The table below lists 8 films that contain indium together with their ionisation energy, band gap and electron affinity, all of which were calculated with PBE in SIESTA. The structures used here were not relaxed with the same method but had been relaxed beforehand with PBEsol.

```
crystal            crystal structure    film  ionisation energy (eV)  band gap (eV)  electron affinity (eV)
AlInO3(11-20)                    R3c   7.7 Å                     6.5           1.82                     4.7
Al3In2As5(11-20)                 R3m   6.2 Å                     5.1           0.37                     4.7
AlIn4As2P3(11-20)                R3m   6.2 Å                     5.1           0.59                     4.5
Al3In2P5(100)                   Imm2   8.0 Å                     5.5           1.52                     4.0
GaInBi2(11-20)                  P3m1   9.2 Å                     4.1           0.57                     3.6
In3SbAsP(11-20)                 P3m1   4.4 Å                     5.0           1.61                     3.3
AlIn4As3P2(100)                   C2  18.7 Å                     4.3           1.00                     3.3
Sc2InN3(100)                    C2/m  20.4 Å                     3.9           0.82                     3.1
```

The two ends of the table in ionisation energy are AlInO3(11-20), with 6.5 eV, and Sc2InN3(100), with 3.9 eV, the former having the highest ionisation energy and the latter the lowest ionisation energy. Crystals with a higher ionisation energy tend to have a larger electron affinity as well, although this is a tendency rather than a strict rule. Compare Al3In2P5(100) with Al3In2As5(11-20): Al3In2P5(100) has the higher ionisation energy, 5.5 eV against 5.1 eV, while its electron affinity of 4.0 eV is smaller than the 4.7 eV of Al3In2As5(11-20).